Computed defect formation energy, gap between filled and empty levels and maximum shift of a host atom for a set of point defects in crystals that contain selenium

Every value in the table below is a calculated one: SIESTA was used with LDA to obtain the defect formation energy, gap between filled and empty levels and maximum shift of a host atom of 14 point defects in crystals that contain selenium.

| crystal | crystal structure | defect | defect formation energy (eV) | gap between filled and empty levels (eV) | max. shift of a host atom (Å) |
|---|---|---|---|---|---|
| ZnBeSe2 | P3m1 | Be-on-Zn antisite, cell of 36 atoms | -0.5 | 2.49 | 0.178 |
| In2SeS | – | S-on-Se antisite, sheet, cell of 36 atoms | -0.3 | 1.79 | 0.036 |
| TiSnSeS3 | P3m1 | S-on-Sn antisite, cell of 24 atoms | 1.9 | 0.00 | 0.113 |
| ZnCd3Se4 | P-43m | Zn interstitial, cell of 33 atoms | 2.0 | 0.78 | 0.188 |
| In4Se3S | P3m1 | Se vacancy (site 3 of 3), cell of 31 atoms | 2.2 | 0.38 | 0.292 |
| Hg2SeS | P3m1 | Se vacancy, −0.75% biaxial strain in the (0001) plane, cell of 35 atoms | 3.1 | 0.00 | 0.693 |
| Mo2SeS3 | P3m1 | S vacancy (site 2 of 3), cell of 23 atoms | 3.7 | 0.07 | 0.039 |
| WMoSe2S2 | P-6m2 | Se interstitial, cell of 25 atoms | 4.2 | 0.00 | 0.973 |
| ZnSe | wurtzite | Se vacancy, +2% biaxial strain in the (0001) plane, cell of 35 atoms | 4.3 | 1.55 | 0.915 |
| Zn4SeS3 | P3m1 | S vacancy (site 2 of 3), cell of 31 atoms | 4.6 | 1.18 | 0.658 |
| WMoSe4 | P-6m2 | Se-on-W antisite, cell of 24 atoms | 4.9 | 0.00 | 0.175 |
| WSeS | Pm | W vacancy (next to 2 S and 4 Se), cell of 23 atoms | 4.9 | 0.00 | 0.507 |
| MoSe2 | P6_3/mmc | Mo vacancy, cell of 23 atoms | 5.1 | 0.00 | 0.066 |
| Mo2TeSeS2 | P3m1 | Te-on-Mo antisite (next to 6 S), cell of 24 atoms | 5.5 | 0.04 | 0.168 |

The maximum shift of a host atom ranges from 0.036 Å for the S-on-Se antisite in In2SeS up to 0.973 Å for the Se interstitial in WMoSe2S2. In this table the maximum shift of a host atom and the defect formation energy show no clear relation to each other.